Selenium-doped crystals that contain sulfur, gap between filled and empty levels and distance to the site's neighbours

The table below gives gap between filled and empty levels and distance to the site's neighbours for 13 selenium-doped crystals that contain sulfur, all calculated with PBE using GPAW.

```
crystal     crystal structure                                                                 defect  gap between filled and empty levels (eV)  mean distance to neighbours (Å)
NaS2                    I-42d                                             Se-doped, cell of 24 atoms                                     1.896                            2.277
SnS2                        –                                      Se-doped, sheet, cell of 36 atoms                                     1.506                            2.714
Cu3AsS4                Pmn2_1                                             Se-doped, cell of 32 atoms                                     0.000                            2.428
TaCu3S4                 P-43m                                             Se-doped, cell of 32 atoms                                     1.866                            2.487
CdS                  wurtzite                                             Se-doped, cell of 36 atoms                                     1.065                            2.653
Cu3TeS3Cl                  Cm  Se-doped, +0.5% biaxial strain in the (11-20) plane, cell of 32 atoms                                     0.000                            2.384
BiSb3Te3S3                  –                                      Se-doped, sheet, cell of 20 atoms                                     0.816                            3.033
HfAg4S4                 I-42m                                             Se-doped, cell of 36 atoms                                     1.005                            2.669
ZnS                  wurtzite                                             Se-doped, cell of 36 atoms                                     2.014                            2.448
Al2S3                    R-3c                                             Se-doped, cell of 30 atoms                                     2.314                            2.522
WS2                         –                                      Se-doped, sheet, cell of 36 atoms                                     1.803                            2.548
ZrSiS                  P4/nmm                                             Se-doped, cell of 24 atoms                                     0.000                            2.756
ZnIn2S4                     –                                      Se-doped, sheet, cell of 28 atoms                                     0.000                            2.399
```

Distance to the site's neighbours does not follow gap between filled and empty levels in any obvious way in these data.